**Values of band gap and bulk modulus for crystals that contain zinc**

This table lists the band gap and bulk modulus of 10 crystals that contain zinc, calculated with PBEsol in the unnamed plane-wave code. The mean atomic mass is taken from the formula rather than from the calculations.

| crystal | structure | band gap (eV) | bulk modulus (GPa) | mean atomic mass (u) |
|---|---|---|---|---|
| AuZn | CsCl type | 0.00 | 143 | 131.18 |
| ZnSnSb2 | P-4m2 | 0.00 | 48 | 106.90 |
| CdZnS2 | P3m1 | 1.33 | 67 | 60.48 |
| MgZn2 | P6_3/mmc | 0.00 | 73 | 51.69 |
| InGaZnO4 | R3m | 1.17 | 172 | 44.85 |
| Ca2ZnN2 | I4/mmm | 0.66 | 86 | 34.71 |
| ZnF2 | rutile | 3.45 | 108 | 34.46 |
| MgZnO2 | P3m1 | 1.71 | 130 | 30.42 |
| MgZnO2 | R-3m | 2.58 | 172 | 30.42 |
| ZnAl2O4 | spinel | 3.98 | 202 | 26.19 |

- Compare Ca2ZnN2 and ZnF2: almost the same mean atomic mass, at 34.71 u and 34.46 u, but a band gap of 0.66 eV against 3.45 eV.
- On the whole, a higher mean atomic mass goes along with a smaller band gap in this table.
- Compare CdZnS2 with Ca2ZnN2. Although the mean atomic mass of CdZnS2 is higher (60.48 u against 34.71 u), its band gap is larger, at 1.33 eV against 0.66 eV.
- For the 4 crystals that contain oxygen, the mean band gap comes to 2.36 eV. The remaining crystals average 0.91 eV.

As usual with PBEsol, the calculated band gaps are likely smaller than measured ones.